# Calculated maximum atomic spin moment and gap between filled and empty levels of point defects in crystals that contain oxygen

The following maximum atomic spin moment and gap between filled and empty levels of 6 point defects in crystals that contain oxygen come from calculations I ran in GPAW 26.7.0 with HSE06@PBE. The geometries come from a prior relaxation with PBE.

```
crystal  crystal structure                                           defect  max. spin moment of an atom (μB)  gap between filled and empty levels (eV)
MgCO3                 R-3c                                          12.5% B                              0.16                                      1.18
SiO2                P3_221                        N-doped, cell of 27 atoms                              0.28                                      2.83
LiHO                     –               H vacancy, sheet, cell of 23 atoms                              0.49                                      3.49
Al2O3                  R3m  8.33% N, −2% biaxial strain in the (0001) plane                              0.24                                      1.98
TaNbO5              Pmc2_1                                             5% N                              0.27                                      2.57
YNbO4                 C2/c                                          12.5% N                              0.25                                      1.66
```

Of all entries, the H vacancy in LiHO shows the largest maximum atomic spin moment (0.49 μB) and MgCO3 with 12.5% B the smallest (0.16 μB). As a rule, a larger gap between filled and empty levels goes with a larger maximum atomic spin moment in this table, with some exceptions. Al2O3 with 8.33% N and YNbO4 with 12.5% N go against this: Al2O3 with 8.33% N has the larger gap between filled and empty levels of the two (1.98 eV against 1.66 eV), yet its maximum atomic spin moment is smaller (0.24 μB against 0.25 μB).